**Films with (001) faces that contain copper: density of states near the Fermi level and work function**

For each of 9 films with (001) faces that contain copper, the table gives density of states near the Fermi level and work function. The values come from calculations with r2SCAN, carried out in the unnamed plane-wave code. Lattice parameters and atomic positions come from an earlier relaxation with PBEsol.

```
crystal	crystal structure	film	DOS within 0.2 eV of the Fermi level (states/eV per atom)	work function (eV)
CuAsS(001)	Pnma	8.0 Å	0.53	4.998
CoCu3(001)	C2/c	7.0 Å	0.46	4.543
ZnAlCo4Cu2(001)	–	8 Å, Zn at the surface	0.64	4.729
Hf2Cu(001)	I4/mmm	11.0 Å	1.65	3.905
AlCo2Cu(001)	C2/c	6.2 Å	0.52	4.650
CuAgSn(001)	I4/mmm	13.3 Å	0.43	4.559
Ni4Cu2Pt3(001)	–	12 Å, Cu at the surface	0.95	4.433
CoCu(001)	P2/m	6.1 Å	0.55	4.819
Co2Cu(001)	P2/m	18.2 Å	0.66	4.936
```

Sorting the entries by work function does not bring the density of states near the Fermi level into any clear order.